# Results for crystals with the zinc-blende structure: Fermi velocity and density of states near the Fermi level

In this round I calculated Fermi velocity and density of states near the Fermi level for 12 crystals with the zinc-blende structure using Elk with PBE, and I list the values here. I did not relax the structures in this step. They come from an earlier relaxation with PBEsol. Unlike the other columns, the mean atomic mass needs no calculation beyond the formula.

```
crystal  mean Fermi velocity (×10⁵ m/s)  mean atomic mass (u)  DOS within 0.2 eV of the Fermi level (states/eV per atom)
FeN                                 3.7                    35                                                       0.64
TaC                                 7.0                    96                                                       0.35
PdSi                                9.8                    67                                                       0.43
YO                                  3.9                    52                                                       0.76
AuS                                 5.6                   115                                                       0.76
InGe                                6.9                    94                                                       0.67
SnAs                                4.7                    97                                                       0.95
GaSi                                7.6                    49                                                       0.58
WN                                  4.9                    99                                                       0.92
NiN                                 4.9                    36                                                       0.89
NbC                                 5.4                    52                                                       0.49
NiO                                 2.5                    37                                                       0.91
```

I find the highest Fermi velocity for PdSi, at 9.8 ×10⁵ m/s, and the lowest Fermi velocity for NiO, at 2.5 ×10⁵ m/s. On the whole, a lower Fermi velocity is mostly found in the crystals whose density of states near the Fermi level is higher. The trend does not hold for WN and FeN. Although the density of states near the Fermi level of WN is higher (0.92 states/eV per atom compared with 0.64 states/eV per atom), its Fermi velocity of 4.9 ×10⁵ m/s is higher than the 3.7 ×10⁵ m/s of FeN.